# Crystals that contain antimony, calculated Young's modulus and Poisson's ratio

The table lists the Young's modulus and Poisson's ratio of 7 crystals that contain antimony, calculated with PET-OMat-S in UPET 0.3.1.

| crystal | structure | Young's modulus (GPa) | Poisson's ratio |
|---|---|---|---|
| GaSb | wurtzite | 67.9 | 0.2398 |
| Al4GaSb5 | R3m | 70.6 | 0.2570 |
| AlGaSbN | Pm | 81.6 | 0.3276 |
| AlGa3Sb2P6 | P1 | 83.5 | 0.2509 |
| Ga4SbAs2P | Amm2 | 89.0 | 0.2379 |
| GdCuSb | P6_3/mmc | 110.8 | 0.2353 |
| InB2Sb2As | Imm2 | 117.3 | 0.2378 |

AlGaSbN has the highest Poisson's ratio in the table (0.3276), GdCuSb the lowest Poisson's ratio (0.2353). The Poisson's ratio mostly falls as the Young's modulus rises, being lower in crystals whose Young's modulus is higher. Against this, AlGaSbN has a higher Young's modulus than GaSb (81.6 GPa against 67.9 GPa) but a higher Poisson's ratio (0.3276 against 0.2398). Mean Poisson's ratio: 0.2785 for the 3 crystals that contain aluminium, 0.2377 for the rest.